**Calculated band gaps of crystals of two elements**

The values in this table come from rSCAN calculations in Quantum ESPRESSO 7.5 and cover the band gaps of 8 crystals of two elements. Before these calculations, we relax all crystal structures with PBE+D3(BJ). The mean atomic mass column derives from the formula of each crystal, not from the calculations.

```
crystal    structure  band gap (eV)  mean atomic mass (u)
BP          P6_3/mmc            0.0                 20.89
WS3        ReO3 type            0.0                 70.00
WS3           P4/nmm            0.0                 70.00
CdS        rock salt            0.6                 72.23
CdS      zinc blende            1.4                 72.23
TiBr4           P2/c            2.0                 73.50
HfS2       CdI2 type            0.9                 80.87
WS2         P6_3/mmc            1.0                 82.65
```

For CdS (rock salt) and TiBr4, the band gap differs clearly (0.6 eV and 2.0 eV), although the mean atomic mass is nearly the same (72.23 u and 73.50 u). A higher mean atomic mass tends to go with a larger band gap in this table. The tendency does not hold between HfS2 and CdS (zinc blende): the mean atomic mass is 80.87 u for HfS2 and 72.23 u for CdS (zinc blende), but the band gap is 0.9 eV for HfS2 and 1.4 eV for CdS (zinc blende), so HfS2 has the smaller band gap. For the 3 crystals that contain tungsten, the mean band gap comes to 0.3 eV. The remaining crystals average 1.0 eV.